This table collects calculated mean nearest-neighbour distance and density for 13 crystals that contain germanium. The calculations were carried out in GPAW with LDA. The column for mean atomic mass follows from the formula alone and did not need any calculation.

```
crystal      structure  mean atomic mass (u)  mean nearest-neighbour distance (Å)  density (g/cm³)
GeSe         rock salt                 75.80                                 2.75            6.026
Ge4Te2SeS         C2/m                 82.09                                 2.75            6.137
Sc2GeTe2Se2       Imm2                 82.24                                 2.67            5.556
CaPd2Ge2        I4/mmm                 79.64                                 2.61            7.421
Si3Ge5           P-43m                 55.93                                 2.40            4.367
Si2Ge            P-3m1                 42.93                                 2.36            3.471
Ti2SiGe3          P3m1                 56.95                                 2.26            5.086
Ge5C              P3m1                 62.53                                 2.21            5.552
SiGeSe2S2           P1                 53.80                                 2.19            3.851
Si3Ge2PbC2        P3m1                 57.59                                 2.10            6.002
HfGeO3             R3m                 59.82                                 1.98            7.344
In2Ge2O7          C2/m                 44.26                                 1.82            5.798
SiGeO4            Cmmm                 27.45                                 1.80            5.371
```

Crystals whose mean nearest-neighbour distance is larger mostly turn out to have a higher mean atomic mass as well. Si2Ge and HfGeO3 are a case where the tendency fails, since Si2Ge has the larger mean nearest-neighbour distance (2.36 Å compared with 1.98 Å) but a mean atomic mass that is lower (42.93 u compared with 59.82 u).